Computed density of states near the Fermi level, mean nearest-neighbour distance and Fermi velocity of crystals that contain ruthenium

Listed here are 9 crystals that contain ruthenium with their density of states near the Fermi level, mean nearest-neighbour distance and Fermi velocity. These are calculated values, obtained with WC in SIESTA, not measurements.

| crystal | DOS within 0.2 eV of the Fermi level (states/eV per atom) | mean nearest-neighbour distance (Å) | mean Fermi velocity (×10⁵ m/s) |
|---|---|---|---|
| CoNiRu2 (P2/m) | 1.653 | 2.5057 | 2.30 |
| Pt3Ru (Cu3Au type) | 1.504 | 2.7485 | 3.36 |
| MgRu (P4/mmm) | 1.429 | 2.7102 | 3.58 |
| AlNiCuRu (P4mm) | 0.990 | 2.4837 | 2.59 |
| NiRu3 (P-6m2) | 0.978 | 2.5747 | 4.17 |
| ScRu (CsCl type) | 0.957 | 2.7498 | 5.12 |
| AlRu (CsCl type) | 0.793 | 2.5861 | 5.56 |
| NbRuCN (P-6m2) | 0.757 | 2.0442 | 3.80 |
| TaCuRhRu (P4mm) | 0.436 | 2.6183 | 3.92 |

As a rule, crystals with a higher density of states near the Fermi level have a lower Fermi velocity, though the tendency is not strict. NiRu3 and NbRuCN show an exception. The density of states near the Fermi level is higher for NiRu3 (0.978 states/eV per atom, against 0.757 states/eV per atom for NbRuCN), yet the Fermi velocity of NiRu3 is higher: 4.17 ×10⁵ m/s against 3.80 ×10⁵ m/s.